### Crystals that contain gallium: minimum direct gap, formation energy and volume per atom

For this part of the report, 9 crystals that contain gallium were calculated with LDA in CP2K, and their minimum direct gap, formation energy and volume per atom are given in the table.

```
crystal,minimum direct gap (eV),formation energy (eV/atom),volume per atom (Å³)
GaInTeSe (P-6m2),0.24,-0.41,28.91
Al5GaSb2P4 (Cm),0.66,-0.41,22.45
Al2Ga3AsP4 (R3m),1.43,-0.48,20.31
Ga6AsP5 (C222),1.38,-0.41,20.10
ScAl2GaN4 (P3m1),3.02,-1.54,11.33
Sc2GaInN4 (Cmmm),0.79,-1.22,10.93
Ga4N3F3 (C2),1.44,-1.37,10.55
MgAlGaO4 (R3m),2.97,-2.62,10.18
GaHO2 (Pnnm),3.61,-1.90,7.61
```

Of all the crystals in the table, GaHO2 had the largest minimum direct gap (3.61 eV), and GaInTeSe had the smallest minimum direct gap (0.24 eV). When the crystals were compared, those with a higher formation energy mostly had a smaller minimum direct gap. Al2Ga3AsP4 and Sc2GaInN4 went against this. With -0.48 eV/atom, Al2Ga3AsP4 had a higher formation energy than Sc2GaInN4, which had -1.22 eV/atom. Even so, the minimum direct gap of Al2Ga3AsP4, 1.43 eV, was larger than that of Sc2GaInN4, 0.79 eV.